### Worked example: c-axis thermal expansion coefficient at 300 K and shear modulus of crystals of two elements

The table below lists the c-axis thermal expansion coefficient at 300 K and shear modulus of 7 crystals of two elements, all calculated with PET-OMAD-S in UPET.

```
crystal  structure  c-axis thermal expansion coefficient at 300 K (×10⁻⁶/K)  shear modulus (GPa)
Mg3As2       P-3m1                                                    19.33                 24.5
Al3Ag       I4/mmm                                                    16.49                 26.2
CuIr       WC type                                                    13.82                 96.6
MgPt       WC type                                                    13.18                 26.5
CuW         P4/nmm                                                    13.08                 72.5
BeO       wurtzite                                                     3.43                143.1
SiS2        P3_221                                                   -10.97                 19.1
```

For these crystals, the c-axis thermal expansion coefficient at 300 K and the shear modulus appear to vary independently of each other. Of the crystals in the table, BeO has the highest shear modulus, 143.1 GPa, and SiS2 has the lowest, 19.1 GPa.